We begin with a table of 11 crystals of two elements, giving the elastic constant C12, elastic constant C11 and volume per atom of each as calculated with PBE+D3 in the program SIESTA.

```
crystal	structure	C12 (GPa)	C11 (GPa)	volume per atom (Å³)
MgTe	rock salt	27.70	105	26.327
CdTe	zinc blende	29.12	40	35.299
InSb	zinc blende	31.34	57	36.011
ZnTe	zinc blende	35.16	57	29.281
CdTe	wurtzite	36.13	52	34.980
AlSb	zinc blende	40.19	82	29.869
InP	zinc blende	47.39	86	26.216
GaAs	zinc blende	48.04	107	23.816
CuBr	zinc blende	48.55	58	22.804
GaN	wurtzite	122.76	334	11.702
SnO2	P4_2/mnm	195.70	129	12.845
```

The volume per atom is largest for InSb (36.011 Å³) and smallest for GaN (11.702 Å³). Crystals with a higher elastic constant C11 tend, on the whole, to have a smaller volume per atom. Compare MgTe with CuBr: MgTe has the higher elastic constant C11, 105 GPa as against 58 GPa, and yet its volume per atom (26.327 Å³) is larger than that of CuBr (22.804 Å³). Although InSb and CuBr share practically the same elastic constant C11 (57 GPa, 58 GPa), their volumes per atom of 36.011 Å³ and 22.804 Å³ are clearly apart. Taking the 4 crystals that contain tellurium on their own, we find a mean volume per atom of 31.472 Å³. For the remainder the mean is 23.323 Å³.